Density and mean nearest-neighbour distance computed for a set of crystals that contain palladium

Below are the density and mean nearest-neighbour distance of 9 crystals that contain palladium. They were calculated with UPET, using PET-OMAD-S. The mean atomic mass followed from the formula and was not part of the calculated results.

```
crystal	structure	density (g/cm³)	mean nearest-neighbour distance (Å)	mean atomic mass (u)
NiPdSi2	Pmn2_1	6.92	2.34	55.32
TiPd2PtSi4	Pm	7.97	2.47	71.02
Ga5Pd	I4/mcm	7.46	2.59	75.84
NiPdPt2Si4	Pm	9.86	2.38	83.45
PdSe	zinc blende	7.03	2.42	92.70
Y3Pd4	R-3	8.25	2.82	98.91
PdTe	zinc blende	7.30	2.59	117.01
PdPtSbI	P3m1	10.47	2.75	137.54
PdBi2	C2/m	11.72	2.84	174.79
```

Of all entries, the density of PdBi2 was highest (11.72 g/cm³), and that of NiPdSi2 was lowest (6.92 g/cm³). Crystals with a larger mean nearest-neighbour distance mostly had a higher density as well. Against this tendency, the density of PdTe (7.30 g/cm³) was lower than that of NiPdPt2Si4 (9.86 g/cm³), even though its mean nearest-neighbour distance was larger (2.59 Å against 2.38 Å).